Crystals that contain oxygen and their Debye temperature, mean nearest-neighbour distance and longitudinal speed of sound

The table below lists Debye temperature, mean nearest-neighbour distance and longitudinal speed of sound for 9 crystals that contain oxygen, all calculated with MACE-MPA-0 in MACE 0.3.16.

```
crystal    structure  elastic Debye temperature (K)  mean nearest-neighbour distance (Å)  longitudinal speed of sound (km/s)
CuBiO2          Pnma                          198.6                                 2.10                                 3.5
Hf2ZnHgO6         R3                          253.5                                 2.06                                 3.7
CdSnO3          C2/m                          275.4                                 2.07                                 4.5
MgZnCd2O4         Cm                          304.9                                 2.05                                 5.0
Ga2InCuO4      P-6m2                          423.7                                 2.00                                 5.6
WO3           P4/nmm                          512.8                                 1.89                                 6.7
Ca2SiO4       P2_1/c                          524.2                                 1.84                                 7.0
Ca2AlSbO6      Fm-3m                          669.6                                 2.08                                 7.9
Mg3ZnO4        Pm-3m                          744.5                                 2.14                                 8.2
```

In this set, the Debye temperature does not follow the mean nearest-neighbour distance in any recognizable way. Similar mean nearest-neighbour distance does not imply similar Debye temperature: CdSnO3 (2.07 Å, 275.4 K) and Ca2AlSbO6 (2.08 Å, 669.6 K) show this. In this set the mean nearest-neighbour distance is largest for Mg3ZnO4 (2.14 Å) and smallest for Ca2SiO4 (1.84 Å).